The table below collects the volume per atom and density of 16 crystals of two elements, all of them calculated with MACE-MPA-0 in MACE 0.3.16.

| crystal | volume per atom (Å³) | density (g/cm³) |
|---|---|---|
| PtRu (P-6m2) | 14.79 | 16.6 |
| Co2W (P6_3/mmc) | 12.02 | 13.9 |
| Ta2Ag3 (I4/mmm) | 17.63 | 12.9 |
| HfMn2 (P6_3/mmc) | 14.20 | 11.2 |
| TaAl (P4/mmm) | 16.67 | 10.4 |
| Co2Rh (CdI2 type) | 12.37 | 9.9 |
| RuGe (P6_3/mmc) | 18.65 | 7.7 |
| V3Cr5 (P4/mmm) | 12.34 | 6.9 |
| SiGe2 (fluorite) | 19.54 | 4.9 |
| Al3Ag (Cmmm) | 16.69 | 4.7 |
| EuMg (CsCl type) | 32.61 | 4.5 |
| Si5Ge3 (P3m1) | 21.57 | 3.4 |
| GeF2 (Pnma) | 18.34 | 3.3 |
| Si7Sn (Amm2) | 22.17 | 3.0 |
| Si7C (Amm2) | 17.71 | 2.4 |
| Na9Ga4 (Cmcm) | 26.56 | 2.3 |

Among these crystals the volume per atom is largest for EuMg, at 32.61 Å³, and smallest for Co2W, at 12.02 Å³. The density and the volume per atom tend to run in opposite directions: where the density is higher, the volume per atom is mostly smaller. A departure from this tendency is seen for Ta2Ag3 and V3Cr5. Of the two, Ta2Ag3 has the higher density, 12.9 g/cm³ compared with 6.9 g/cm³, whereas its volume per atom, 17.63 Å³, is larger than the 12.34 Å³ of V3Cr5. Although Ta2Ag3 has the larger volume per atom, it is the denser of the two, because its atoms are heavier on average: the mean atomic mass is 137 u for Ta2Ag3 against 52 u for V3Cr5. Since density is the mean atomic mass divided by the volume per atom, this difference in mass accounts for the result entirely.